The table below lists the maximum shift of a host atom and outward shift of the neighbours of 17 point defects in crystals that contain titanium, all calculated with r2SCAN+D3(BJ) in VASP.

| crystal | crystal structure | defect | max. shift of a host atom (Å) | mean outward shift of neighbours (Å) |
|---|---|---|---|---|
| TiMoTe2Se2 | P3m1 | Te-on-Se antisite (next to 3 Mo), cell of 24 atoms | 0.05 | 0.054 |
| TiMoTe2S2 | P-6m2 | Te-on-Ti antisite, cell of 24 atoms | 0.17 | 0.166 |
| TiSn2Se6 | C2/m | Se vacancy (next to 3 Sn), cell of 26 atoms | 0.35 | 0.260 |
| ZrTiSeS3 | P3m1 | Se vacancy, cell of 23 atoms | 0.27 | 0.245 |
| Hf4TiSe10 | P-3m1 | Se vacancy (site 5 of 5), cell of 44 atoms | 0.32 | 0.297 |
| Hf2TiS6 | C2/m | Hf vacancy, cell of 26 atoms | 0.20 | −0.074 |
| Hf2TiSe6 | C2/m | Ti-on-Hf antisite, cell of 27 atoms | 0.07 | −0.072 |
| TiMoSe2S2 | P-6m2 | S-on-Se antisite, cell of 24 atoms | 0.03 | −0.026 |
| HfTiTe2Se2 | P3m1 | Ti-on-Te antisite (next to 3 Ti), cell of 24 atoms | 0.16 | 0.046 |
| TiTa2MoS8 | Pmm2 | Mo-on-Ta antisite (site 2 of 2), cell of 24 atoms | 0.05 | −0.026 |
| TiS2 | CdI2 type | S vacancy, cell of 26 atoms | 0.31 | 0.314 |
| HfTiSe2S2 | P2/m | Se-on-S antisite, cell of 24 atoms | 0.04 | 0.035 |
| TiSnTe2Se2 | Pm | Sn-on-Ti antisite, cell of 24 atoms | 0.21 | 0.138 |
| TiWSe2S2 | P-6m2 | S-on-W antisite, cell of 24 atoms | 0.10 | 0.057 |
| TiMoS4 | R3m | Mo vacancy, cell of 23 atoms | 0.64 | 0.095 |
| TiWMoS6 | P3m1 | Mo-on-Ti antisite, cell of 36 atoms | 0.02 | −0.012 |
| HfTiSe4 | P-3m1 | Hf vacancy, cell of 23 atoms | 0.03 | 0.005 |

Looking down the columns, crystals with a larger maximum shift of a host atom usually also show a larger outward shift of the neighbours. Compare the Hf vacancy in Hf2TiS6 with the Se-on-S antisite in HfTiSe2S2. Although the Hf vacancy in Hf2TiS6 has the larger maximum shift of a host atom, 0.20 Å against 0.04 Å, its outward shift of the neighbours of −0.074 Å is smaller than that of the Se-on-S antisite in HfTiSe2S2, 0.035 Å. If you sort by outward shift of the neighbours, the S vacancy in TiS2 comes out on top with 0.314 Å and the Hf vacancy in Hf2TiS6 at the bottom with −0.074 Å.